Each row is one of 8 crystals of space group R-3m, with its calculated effective electron mass, minimum direct gap and lattice parameter c. The method was PBEsol+D3(BJ), and the program was SIESTA.

| crystal | electron mass (mₑ) | minimum direct gap (eV) | c (Å) |
|---|---|---|---|
| BaZnC2O6 | 0.671 | 3.16 | 16.449 |
| BaCaC2O6 | 0.735 | 4.30 | 17.529 |
| BaCdC2O6 | 0.642 | 2.73 | 17.605 |
| Mg2SeS | 0.299 | 2.79 | 18.292 |
| SrCa2P2O8 | 1.115 | 5.40 | 18.904 |
| LaAgF4 | 0.573 | 2.41 | 18.952 |
| KLaS2 | 0.571 | 2.57 | 21.287 |
| KLaTe2 | 0.431 | 1.86 | 23.591 |

The largest effective electron mass belongs to SrCa2P2O8 (1.115 mₑ), and the smallest effective electron mass to Mg2SeS (0.299 mₑ). Sort the rows by effective electron mass, and the minimum direct gap mostly rises along with it. Compare LaAgF4 with Mg2SeS. The effective electron mass is 0.573 mₑ for LaAgF4 and 0.299 mₑ for Mg2SeS. The minimum direct gap is 2.41 eV and 2.79 eV. So LaAgF4 has the larger effective electron mass and yet the smaller minimum direct gap.